Values of product of resistivity and mean free path and lattice parameter c for crystals of space group Cmcm

The table lists product of resistivity and mean free path and lattice parameter c for 6 crystals of space group Cmcm. All values were calculated with PBE in VASP 6.6.1.

```
crystal  resistivity × mean free path (×10⁻¹⁶ Ω m²)  c (Å)
TiSi2                                          24.6   3.58
HfSi2                                          21.6   3.66
ZrSi2                                          24.4   3.68
CaGe                                           26.7   4.04
SrSi                                           35.9   4.05
Ru2Re                                           6.8   4.32
```

The product of resistivity and mean free path is largest for SrSi (35.9 ×10⁻¹⁶ Ω m²). It is smallest for Ru2Re (6.8 ×10⁻¹⁶ Ω m²). No clear link between the product of resistivity and mean free path and the lattice parameter c appears in these data. One element moves down its group in TiSi2 24.6 ×10⁻¹⁶ Ω m², ZrSi2 24.4 ×10⁻¹⁶ Ω m², HfSi2 21.6 ×10⁻¹⁶ Ω m². The product of resistivity and mean free path declines at every step.